Overview of transverse speed of sound, bulk modulus and minimum optical phonon frequency in crystals of the Cu3Au type

For 8 crystals of the Cu3Au type, the transverse speed of sound, bulk modulus and minimum optical phonon frequency were calculated with PET-OMAD-S in UPET 0.3.1. The results are given below.

| crystal | transverse speed of sound (km/s) | bulk modulus (GPa) | min. optical phonon at Γ (cm⁻¹) |
|---|---|---|---|
| CdAu3 | 1.060 | 131.2 | 71.1 |
| YSn3 | 1.111 | 60.3 | 72.0 |
| AuPd3 | 1.680 | 173.0 | 125.1 |
| LuPt3 | 2.097 | 190.4 | 114.7 |
| ScPt3 | 2.375 | 201.0 | 127.2 |
| NiCu3 | 2.474 | 165.4 | 177.4 |
| LaPd3 | 3.254 | 234.9 | 100.1 |
| TiRh3 | 3.479 | 233.4 | 168.7 |

Crystals with a higher bulk modulus tend to have a higher transverse speed of sound as well, though not without exception. The tendency does not hold for LuPt3 and NiCu3. Although LuPt3 has a higher bulk modulus (190.4 GPa against 165.4 GPa), its transverse speed of sound is lower (2.097 km/s against 2.474 km/s). At 3.479 km/s, the transverse speed of sound of TiRh3 is the highest in the set. The transverse speed of sound of CdAu3, 1.060 km/s, is the lowest.